Each of the 15 crystals of four elements below was calculated with MACE-MPA-0 in MACE 0.3.16, and the table gives the resulting elastic constant C12 and elastic constant C11.

\begin{tabular}{lrrr}
\hline
crystal & structure & C12 (GPa) & C11 (GPa) \\
\hline
Zr2Hf2SnS10 & R-3m & 71.15 & 185.9 \\
InAuPd2Sn & P3m1 & 77.37 & 118.2 \\
Al2In3BiAs4 & R3m & 35.75 & 72.4 \\
Sr2HfTiO6 & P4/m & 85.97 & 276.0 \\
CuAgBi2O4 & P-6m2 & 51.62 & 105.1 \\
Al2In2S3O3 & R3 & 127.74 & 158.9 \\
CaTiTeO2 & P3m1 & 78.03 & 99.9 \\
YAl2InN4 & P3m1 & 89.24 & 212.7 \\
Ga2InCuO4 & P-6m2 & 87.69 & 217.1 \\
Zn4AlInO7 & P6\_3/mmc & 114.81 & 210.8 \\
Mn2Al2GaGe & P4mm & 49.11 & 145.5 \\
InCuIr4O8 & F-43m & 122.80 & 154.2 \\
ZrNbCN & P4/nmm & 243.19 & 508.2 \\
HfTiWC2 & R3m & 130.16 & 404.1 \\
LaTiAl2O6 & P-3m1 & 114.03 & 184.4 \\
\hline
\end{tabular}

The elastic constant C12 is highest for ZrNbCN (243.19 GPa) and lowest for Al2In3BiAs4 (35.75 GPa). Crystals with a higher elastic constant C11 mostly have a higher elastic constant C12 as well, though not in every case. One case against the tendency: Sr2HfTiO6 has an elastic constant C11 of 276.0 GPa and Al2In2S3O3 one of 158.9 GPa, but the elastic constant C12 of Sr2HfTiO6 (85.97 GPa) is lower than that of Al2In2S3O3 (127.74 GPa).